Crystals of four elements and their calculated band gaps

Calculations with RPBE in PySCF yielded the band gaps of 16 crystals of four elements, which are listed below. Structural relaxation had been carried out beforehand using r2SCAN. Unlike the other columns, the mean atomic mass is determined by the formula alone and is not a result of the calculations.

\begin{tabular}{lrr}
\hline
crystal & band gap (eV) & mean atomic mass (u) \\
\hline
SnPb2Te2Se (Cm) & 0.342 & 144.5 \\
CuAgAu4Sn6 (P3m1) & 0.000 & 139.3 \\
CuAgAu4Sn6 (R3) & 0.000 & 139.3 \\
CuAg3Au2Sn6 (R-3) & 0.000 & 124.4 \\
CuAg4AuSn6 (R-3) & 0.000 & 117.0 \\
AlIn3Ag4Te8 (C2) & 0.447 & 114.0 \\
Al3InAg4Te8 (C2) & 0.932 & 103.0 \\
Zr3TiPd4Sn4 (P-43m) & 0.505 & 101.8 \\
ZrTiPd2Sn2 (P-4m2) & 0.499 & 98.2 \\
ZrTi3Pd4Sn4 (P-43m) & 0.504 & 94.6 \\
BaHf2PbO6 (Amm2) & 3.781 & 79.8 \\
BaZr2PbO6 (Cm) & 3.448 & 62.3 \\
LaY2TaO7 (Cmcm) & 3.728 & 55.4 \\
Si2Ge2SnC (P3m1) & 0.000 & 55.4 \\
LuY3Al2O9 (P31m) & 4.117 & 42.6 \\
BaTiAl2O6 (R32) & 1.573 & 33.5 \\
\hline
\end{tabular}

The 5 crystals that contain oxygen have a mean band gap of 3.329 eV, compared with 0.294 eV for the remainder. The data indicate an inverse tendency: where the mean atomic mass is higher, the band gap is mostly smaller. Not all crystals follow this pattern. The mean atomic mass is higher for Al3InAg4Te8 (103.0 u) than for Si2Ge2SnC (55.4 u), whereas the band gap of Al3InAg4Te8 (0.932 eV) is larger than that of Si2Ge2SnC (0.000 eV).